## Calculated minimum direct gaps of crystals that contain lithium

Calculated values (mBJ, VASP) of the minimum direct gaps are listed for 9 crystals that contain lithium. Structures: relaxed with PBEsol before these calculations. The column of mean atomic mass is derived from the formula alone.

```
crystal     structure  minimum direct gap (eV)  mean atomic mass (u)
NaLiBi2Se4       P4mm                     0.52                  95.5
Li2PbO3          C2/c                     2.18                  44.8
Li2NbSbO6          R3                     4.26                  32.5
LiNbO3            R3c                     4.24                  29.6
LiNbO3            R-3                     4.75                  29.6
Li2NbAsO6          R3                     4.23                  27.8
Li2Si2O5       I4_1/a                     8.56                  16.7
LiAlO2           R-3m                     8.47                  16.5
LiH         rock salt                     4.79                   4.0
```

The mean atomic mass tends to be lower where the minimum direct gap is larger. Counterexample: Li2NbSbO6 and Li2NbAsO6. Minimum direct gap: 4.26 eV and 4.23 eV. Mean atomic mass: 32.5 u and 27.8 u. So Li2NbSbO6 has the larger minimum direct gap and yet the higher mean atomic mass.

Another exception follows from the values. Minimum direct gap: Li2Si2O5 8.56 eV, LiH 4.79 eV. Mean atomic mass: Li2Si2O5 16.7 u, LiH 4.0 u. Thus Li2Si2O5 has the larger minimum direct gap of the two, while its mean atomic mass is higher. Minimum direct gap: maximum 8.56 eV (Li2Si2O5), minimum 0.52 eV (NaLiBi2Se4).